The density of states near the Fermi level, maximum shift of a host atom and defect formation energy of 10 point defects in crystals that contain platinum were calculated with r2SCAN in the unnamed code and are listed below.

| crystal | crystal structure | defect | DOS within 0.4 eV of the Fermi level (states/eV per atom) | max. shift of a host atom (Å) | defect formation energy (eV) |
|---|---|---|---|---|---|
| Pt2SiGe | Pmc2_1 | Ge interstitial, cell of 33 atoms | 0.263 | 2.28 | 4.076 |
| PtBi2 | P31m | Bi vacancy (site 3 of 3), cell of 26 atoms | 0.418 | 0.17 | 0.900 |
| Fe9CoPt2 | P2/m | Pt vacancy, cell of 23 atoms | 0.504 | 0.17 | 2.306 |
| SrGa2NiPt | P4/nmm | Ni vacancy, cell of 29 atoms | 0.479 | 0.12 | 0.476 |
| Fe2NiPt | Cmmm | Pt vacancy, cell of 31 atoms | 0.652 | 0.10 | 2.547 |
| AuPt7 | Fm-3m | Au vacancy, cell of 31 atoms | 1.200 | 0.09 | 0.200 |
| Pt2W | Immm | W vacancy, cell of 26 atoms | 0.553 | 0.06 | 1.305 |
| MnPt8 | I4/mmm | Mn-on-Pt antisite (next to 1 Mn and 11 Pt), cell of 27 atoms | 0.961 | 0.06 | 0.687 |
| Ta8Pt | I4/mmm | H interstitial, cell of 28 atoms | 0.717 | 0.05 | -0.297 |
| PtRu2 | Immm | Pt-on-Ru antisite, cell of 27 atoms | 0.860 | 0.05 | -0.106 |

Density of states near the Fermi level and maximum shift of a host atom mostly run opposite: a higher density of states near the Fermi level usually means a smaller maximum shift of a host atom. An exception: the density of states near the Fermi level of the Au vacancy in AuPt7 is higher than that of the H interstitial in Ta8Pt (1.200 states/eV per atom against 0.717 states/eV per atom), but its maximum shift of a host atom is larger (0.09 Å against 0.05 Å). Defect energies are given for neutral defects, with atoms exchanged with the pure elements.